## Crystals of two elements: computed transverse speed of sound and band gap

For 8 crystals of two elements, the transverse speed of sound and band gap were obtained from PBE calculations carried out in VASP 6.6.1, and the results are compiled below.

```
crystal,structure,transverse speed of sound (km/s),band gap (eV)
MgTe,rock salt,2.554,0.42
SrAl2,cubic Laves,3.370,0.00
SiC,zinc blende,7.678,1.37
Mg7Ti,Fm-3m,3.318,0.00
InN,zinc blende,2.786,0.00
RbCl,rock salt,1.697,4.83
AlN,zinc blende,6.148,3.31
SiGe,R-3m,3.820,0.38
```

No clear relation between band gap and transverse speed of sound is apparent in this set.